Results for crystals that contain boron: band gap, effective hole mass and volume per atom

The following table gives calculated values for 8 crystals that contain boron: the band gap, effective hole mass and volume per atom, obtained with rVV10 in the unnamed code.

```
crystal  structure  band gap (eV)  hole mass (mₑ)  volume per atom (Å³)
AlB2N3        Fmm2            3.0           1.156                10.466
GaB2N3        Fmm2            2.9           1.135                10.697
Al3B4N7         Cm            2.8           1.368                11.190
AlB3N4        C2/m            2.8           1.605                 9.319
B6AsN5         R32            1.5           0.432                10.879
GaBPN        P-6m2            0.9           0.258                16.378
B6SbN5         R32            0.8           0.334                11.788
B6P5N        P-62m            0.4           0.221                16.188
```

There is a general trend in the table. When the effective hole mass is larger, the volume per atom is in most cases smaller. The trend does not hold for Al3B4N7 and GaB2N3. Although Al3B4N7 has the larger effective hole mass, 1.368 mₑ compared with 1.135 mₑ, its volume per atom of 11.190 Å³ is larger than that of GaB2N3, 10.697 Å³. If we take only the 3 crystals that contain aluminium, the mean effective hole mass is 1.376 mₑ. The crystals outside this group give a mean of 0.476 mₑ. No crystal in the table has an effective hole mass above that of AlB3N4, which is 1.605 mₑ, and none has one below that of B6P5N, which is 0.221 mₑ.